Below, mean nearest-neighbour distance and density of states near the Fermi level for 7 crystals of space group P3m1. All of it was calculated in VASP 6.6.1 at the MS2 level.

| crystal | mean nearest-neighbour distance (Å) | DOS within 0.2 eV of the Fermi level (states/eV per atom) |
|---|---|---|
| Ti2MoCN2 | 2.1064 | 0.426 |
| TaNbWC3 | 2.2001 | 0.387 |
| TiNbWC3 | 2.1799 | 0.357 |
| ZrNbWC3 | 2.2278 | 0.344 |
| HfNbWC3 | 2.2188 | 0.340 |
| Si3Sn4C | 2.4304 | 0.266 |
| Si3Ge4C | 2.2464 | 0.078 |

Crystals with a larger mean nearest-neighbour distance tend to have a lower density of states near the Fermi level, though not in every case. Take TaNbWC3 and TiNbWC3: the mean nearest-neighbour distance is larger for TaNbWC3 (2.2001 Å against 2.1799 Å), but the density of states near the Fermi level is higher (0.387 states/eV per atom against 0.357 states/eV per atom).